Calculated mean nearest-neighbour distance, density of states near the Fermi level, Fermi velocity and density of crystals that contain silicon

For 10 crystals that contain silicon, the table gives the mean nearest-neighbour distance, density of states near the Fermi level, Fermi velocity and density, all calculated in VASP at the optB86b-vdW level.

| crystal | mean nearest-neighbour distance (Å) | DOS within 0.2 eV of the Fermi level (states/eV per atom) | mean Fermi velocity (×10⁵ m/s) | density (g/cm³) |
|---|---|---|---|---|
| CuSiN2 (P-6m2) | 1.7844 | 0.266 | 5.62 | 4.584 |
| NiPdSiGe (Pmm2) | 2.3832 | 0.306 | 6.21 | 7.944 |
| NiSi (rock salt) | 2.3625 | 0.579 | 8.07 | 5.464 |
| NiSi (CsCl type) | 2.4485 | 0.313 | 6.82 | 6.376 |
| VNi2Si (Heusler) | 2.4578 | 0.851 | 2.74 | 7.134 |
| SiC (WC type) | 2.0953 | 0.289 | 10.71 | 3.641 |
| HgSiN2 (P-6m2) | 1.9857 | 0.460 | 3.97 | 7.212 |
| MnNi2Si (Heusler) | 2.4495 | 0.696 | 3.85 | 7.354 |
| Si2GeC (R3m) | 2.0413 | 0.229 | 7.40 | 3.854 |
| Pt2Si (antifluorite) | 2.4768 | 0.594 | 5.02 | 14.845 |

At 2.4768 Å, the mean nearest-neighbour distance of Pt2Si is the largest mean nearest-neighbour distance here. The smallest mean nearest-neighbour distance is that of CuSiN2, at 1.7844 Å. The density of states near the Fermi level and the mean nearest-neighbour distance mostly move together, so a higher density of states near the Fermi level usually means a larger mean nearest-neighbour distance. NiSi (rock salt) doesn't follow this tendency: its density of states near the Fermi level is higher than that of NiSi (CsCl type) (0.579 states/eV per atom against 0.313 states/eV per atom), yet its mean nearest-neighbour distance is smaller (2.3625 Å against 2.4485 Å).